Crystals of space group Cmmm: band gaps

For 15 crystals of space group Cmmm I computed the band gaps with TPSS in VASP, and the results are collected in the table below. Before these calculations, all structures had been relaxed with r2SCAN. The mean atomic mass given in the table is derived from the formula alone.

```
crystal       mean atomic mass (u)  band gap (eV)
ZrTiW12                        168            0.0
NbRuO4                          43            0.0
SnPb3S4                        109            0.0
InWO4                           60            0.0
IrWO4                           73            0.0
Ni2PbO3                         62            0.0
AgBi3                          184            0.0
WMoO6                           47            0.2
Sc2GaInN4                       41            0.5
HfSn3O8                         55            1.1
GeSnO4                          43            1.2
WTeO6                           51            1.4
CsSbI4                         127            1.6
CsScI4                         114            1.8
Ba2SrZr2SnO9                    54            3.8
```

In this table the mean atomic mass and the band gap show no clear relation to each other. The mean band gap is 1.5 eV over the 4 crystals that contain tin and 0.5 eV over the others.